### Survey of maximum atomic spin moment and mean nearest-neighbour distance in films with (110) faces

For this screening we calculated the maximum atomic spin moment and mean nearest-neighbour distance of 15 films with (110) faces using PBEsol as implemented in the unnamed code, and the results are collected in the table.

\begin{tabular}{lrrrr}
\hline
crystal & crystal structure & film & max. spin moment of an atom (μB) & mean nearest-neighbour distance (Å) \\
\hline
Co2As2O7(110) & C2/m & 5.0 Å & 2.43 & 1.76 \\
VO2(110) & rutile & 12.8 Å & 1.01 & 1.83 \\
NdB6(110) & Pm-3m & 8.7 Å & 3.28 & 1.84 \\
Fe5Co4Ni(110) & P4/mmm & 4.0 Å & 2.83 & 2.34 \\
EuO(110) & – & 9 Å, Eu at the surface & 6.59 & 2.38 \\
Fe3Co5Pt2(110) & – & 10 Å, Pt at the surface & 2.75 & 2.39 \\
FeCo(110) & – & 10 Å, Fe at the surface & 2.85 & 2.39 \\
Fe2CoNi2(110) & I4/mmm & 7.0 Å & 2.87 & 2.42 \\
Fe5Ni4Pt(110) & P4/mmm & 5.4 Å & 2.98 & 2.44 \\
Al5Fe3(110) & P4/mmm & 6.2 Å & 1.70 & 2.45 \\
Ga3Co2Ir(110) & P4/mmm & 6.2 Å & 0.38 & 2.46 \\
CoNiRu2(110) & Pmmm & 8.4 Å & 1.20 & 2.48 \\
MnRhSb(110) & half-Heusler & 8.5 Å & 3.86 & 2.54 \\
FeRu2Pb(110) & Heusler & 8.8 Å & 2.89 & 2.56 \\
TiAu(110) & Pmma & 4.9 Å & 0.67 & 2.61 \\
\hline
\end{tabular}

- The largest maximum atomic spin moment belongs to EuO(110) and the smallest maximum atomic spin moment to Ga3Co2Ir(110), with 6.59 μB and 0.38 μB respectively.
- In this table, the mean nearest-neighbour distance and the maximum atomic spin moment show no clear relation to each other.
- Take EuO(110) and FeCo(110). Their mean nearest-neighbour distance is almost the same, 2.38 Å and 2.39 Å, but the maximum atomic spin moment comes out clearly different, 6.59 μB and 2.85 μB.